Listed below are the calculated change in volume per atom and distance to the site's neighbours of 13 point defects in crystals that contain aluminium. The calculations were done with PBE in VASP.

| crystal | crystal structure | defect | change in volume (%) | mean distance to neighbours (Å) |
|---|---|---|---|---|
| Al3GaIn2N6 | Cm | Ge-doped, cell of 36 atoms | 1.1 | 1.92 |
| CdAl2O4 | spinel | Li-doped, cell of 28 atoms | −3.0 | 2.02 |
| Al5SbAs3P | R3m | C-doped, cell of 40 atoms | −3.6 | 2.04 |
| Sc3Al2N5 | R-3m | 16.7% Mg | 1.4 | 2.22 |
| ScAlGaN3 | P3m1 | 5.56% S | 3.6 | 2.42 |
| YAl2BiO6 | R32 | Sr-doped, cell of 40 atoms | 0.7 | 2.43 |
| Hf3Nb3Al2C4 | P-3m1 | Si-doped, cell of 36 atoms | 2.5 | 2.44 |
| GaAlP2 | P3m1 | In-doped, cell of 36 atoms | 1.3 | 2.53 |
| BaAlSiH | P3m1 | 25% P, +0.5% biaxial strain in the (0001) plane | −0.6 | 2.55 |
| AlInSbP | Pmm2 | Zn-doped, cell of 32 atoms | −1.7 | 2.56 |
| Al2CuAg | R3m | 25% Au | 2.3 | 2.82 |
| Al13Os4 | C2/m | 3.85% Cd | 1.2 | 2.91 |
| Nb6AlIn | Pm-3 | 16.7% Ta | 0.1 | 3.05 |

Of all entries, ScAlGaN3 with 5.56% S shows the largest change in volume per atom, at 3.6 %, while C-doped Al5SbAs3P shows the smallest change in volume per atom, at −3.6 %. For these crystals, the distance to the site's neighbours and the change in volume per atom appear to vary independently of each other. In-doped GaAlP2 and Zn-doped AlInSbP have nearly the same distance to the site's neighbours (2.53 Å and 2.56 Å), but their change in volume per atom differs clearly: 1.3 % for In-doped GaAlP2 and −1.7 % for Zn-doped AlInSbP.